Calculations with AM05 in Quantum ESPRESSO 7.5 supply the band gaps of the 14 crystals that contain sodium gathered in the following table. Structural relaxation preceded these calculations and was done with PBE. Mean atomic masses are taken from the formula rather than from the calculations.

| crystal | structure | mean atomic mass (u) | band gap (eV) |
|---|---|---|---|
| NaBiTe2 | R-3m | 122 | 1.02 |
| NaLaZr2O6 | Imm2 | 44 | 3.71 |
| NaAgO | half-Heusler | 49 | 0.00 |
| Na2NbAuO4 | P-6m2 | 50 | 0.00 |
| NaAu2 | cubic Laves | 139 | 0.00 |
| NaBr | rock salt | 51 | 4.10 |
| Na2Sn2O5 | P4/mmm | 40 | 0.00 |
| Na2Hf2O5 | P4/mmm | 54 | 1.96 |
| Na2Si2O5 | P4/mmm | 20 | 1.06 |
| KNaAu2S2 | Amm2 | 87 | 1.95 |
| Rb2NaBiCl6 | P4/mmm | 62 | 1.55 |
| NaLiSO4 | P6_3 | 18 | 4.98 |
| NaLiTaNbS6 | R3 | 50 | 0.88 |
| NaLaZr2O6 | Fm-3m | 44 | 2.76 |

Within this set, knowing the mean atomic mass gives no clear indication of the band gap. As with any calculations of this type, they do not establish that all of these crystals can be made, and some exist only on paper.